Using VASP with r2SCAN, we calculated the Fermi velocity and density of states near the Fermi level for 6 crystals of space group Pmma. The table shows what came out. We took the crystal structures as relaxed beforehand with PBE. We list the mean atomic mass for reference. It is worked out from the formula, not from the calculations.

<table>
<tr><th>crystal</th><th>mean Fermi velocity (×10⁵ m/s)</th><th>mean atomic mass (u)</th><th>DOS within 0.2 eV of the Fermi level (states/eV per atom)</th></tr>
<tr><td>IrMo</td><td>5.617</td><td>144.09</td><td>0.66</td></tr>
<tr><td>IrW</td><td>5.606</td><td>188.03</td><td>0.60</td></tr>
<tr><td>PtW</td><td>4.313</td><td>189.46</td><td>0.59</td></tr>
<tr><td>TiPt</td><td>3.701</td><td>121.47</td><td>0.87</td></tr>
<tr><td>CuRh</td><td>3.553</td><td>83.23</td><td>0.86</td></tr>
<tr><td>TiPd</td><td>3.103</td><td>77.14</td><td>1.07</td></tr>
</table>

The highest Fermi velocity belongs to IrMo (5.617 ×10⁵ m/s). The lowest Fermi velocity belongs to TiPd (3.103 ×10⁵ m/s). The Fermi velocity and the mean atomic mass mostly rise together here. The tendency does not hold everywhere. Compare IrMo and PtW: the Fermi velocity is 5.617 ×10⁵ m/s for IrMo and 4.313 ×10⁵ m/s for PtW, while the mean atomic mass is 144.09 u for IrMo and 189.46 u for PtW, so the mean atomic mass of IrMo is lower.